### Calculated Young's modulus, Debye temperature and mean nearest-neighbour distance of crystals that contain tin

PET-OMat-S calculations performed in UPET provide the Young's modulus, Debye temperature and mean nearest-neighbour distance of the 9 crystals that contain tin collected here.

```
crystal        structure  Young's modulus (GPa)  elastic Debye temperature (K)  mean nearest-neighbour distance (Å)
SnC            rock salt                  248.6                         495.87                               2.3941
Si5Ge6Sn              Pm                  111.9                         384.48                               2.4349
Zn2GeSnAs4          Ama2                   73.8                         268.99                               2.4876
Ni4CuAgSn2        P4/mmm                   81.7                         244.40                               2.6068
ZnSn5Se5S             Pm                   23.6                         144.26                               2.6589
CuAgSn2            P-3m1                   47.5                         179.32                               2.7166
LiMgSn      half-Heusler                   33.1                         214.19                               2.7726
CuAg2Sn             Pmm2                   53.7                         186.05                               2.8669
Sn4Te2SeS         P4/mmm                   56.4                         205.71                               3.0993
```

No crystal in the table exceeds the mean nearest-neighbour distance of Sn4Te2SeS (3.0993 Å), and none falls below that of SnC (2.3941 Å). Debye temperature and mean nearest-neighbour distance are negatively correlated in this set: crystals whose Debye temperature is higher mostly have a smaller mean nearest-neighbour distance. Compared with ZnSn5Se5S, Sn4Te2SeS combines a higher Debye temperature (205.71 K versus 144.26 K) with a larger mean nearest-neighbour distance (3.0993 Å versus 2.6589 Å), contrary to the tendency stated above.